The table lists the maximum gap near the Fermi level and maximum atomic spin moment of 15 point defects in crystals that contain oxygen, calculated with r2SCAN+rVV10 in the unnamed plane-wave code. The crystal structures had been relaxed beforehand with a different method, PBEsol.

```
crystal	crystal structure	defect	max. gap near the Fermi level (eV)	max. spin moment of an atom (μB)
ZrHfO4	Pmmn	Ta-doped, cell of 48 atoms	4.201	0.37
LuScSi2O7	C2	Si vacancy, cell of 32 atoms	3.430	0.93
ScAl3O6	R3	N-doped, cell of 40 atoms	3.406	0.60
ScGaIn2O6	R3	Hg-doped, cell of 40 atoms	2.283	0.15
ZnSi2SnO7	C2	Sb-doped, cell of 33 atoms	2.253	0.16
ZrO2	P4_2/mnm	Zr vacancy, cell of 23 atoms	2.187	1.06
YNbGe2O8	I-4	Ge vacancy (site 1 of 2), cell of 23 atoms	2.135	0.68
SiGeO4	C2	N-doped, cell of 36 atoms	1.925	0.54
Mg3MnO4	C2/m	O vacancy (next to 5 Mg and 1 Mn), cell of 31 atoms	1.519	4.16
WPbO4	I4_1/a	P-doped, cell of 24 atoms	1.021	0.30
AlGaCu2O4	C2/m	Al vacancy, +2.4% biaxial strain in the (10-10) plane, cell of 31 atoms	0.889	0.28
MgZn4Cd3O8	Cm	Zn vacancy (site 3 of 3), cell of 31 atoms	0.854	0.36
KAgO	I4/mmm	Co-doped, cell of 36 atoms	0.843	1.71
MnSeO4	Cmcm	Mn-on-Se antisite, cell of 36 atoms	0.833	3.95
ZnO	P4_2/mnm	N-doped, +3% biaxial strain in the (001) plane, cell of 32 atoms	0.643	0.37
```

For these crystals, knowing the maximum atomic spin moment says little about the maximum gap near the Fermi level.